Calculated density and mean nearest-neighbour distance of crystals of space group R3m

For 20 crystals of space group R3m, the density and mean nearest-neighbour distance given here were calculated with PBEsol, using VASP 6.6.1.

\begin{tabular}{lrr}
\hline
crystal & density (g/cm³) & mean nearest-neighbour distance (Å) \\
\hline
CsPbCl3 & 4.19 & 3.027 \\
In7Sb5As2 & 5.65 & 2.748 \\
InCdSbSe & 5.63 & 2.697 \\
AlIn3As4 & 5.19 & 2.565 \\
CuBiSe2 & 6.90 & 2.516 \\
Al3Ga2Sb2As3 & 4.51 & 2.509 \\
Ga3Sb4As2P5 & 4.54 & 2.499 \\
Al2Ga3Sb2As3 & 4.82 & 2.495 \\
Si2GeSn & 4.29 & 2.446 \\
Al3B2Sb3As2 & 4.58 & 2.365 \\
ZnSiAs2 & 4.66 & 2.362 \\
LiGaTeS & 3.99 & 2.355 \\
Zn2AlInP2S2 & 3.91 & 2.348 \\
Sc2AlIn2N5 & 6.19 & 2.214 \\
Hf4CrCN4 & 12.70 & 2.201 \\
NbW3C3 & 14.29 & 2.142 \\
HfSnPb2O6 & 9.65 & 2.112 \\
MgCdCu2O4 & 5.48 & 1.979 \\
ZrSi4C5 & 3.84 & 1.918 \\
AlGaB3N5 & 4.23 & 1.624 \\
\hline
\end{tabular}

Comparing the mean nearest-neighbour distance with the density across the table reveals no evident trend. The mean nearest-neighbour distance hardly distinguishes NbW3C3 (2.142 Å) from HfSnPb2O6 (2.112 Å), whereas the density does, being 14.29 g/cm³ for the former and 9.65 g/cm³ for the latter.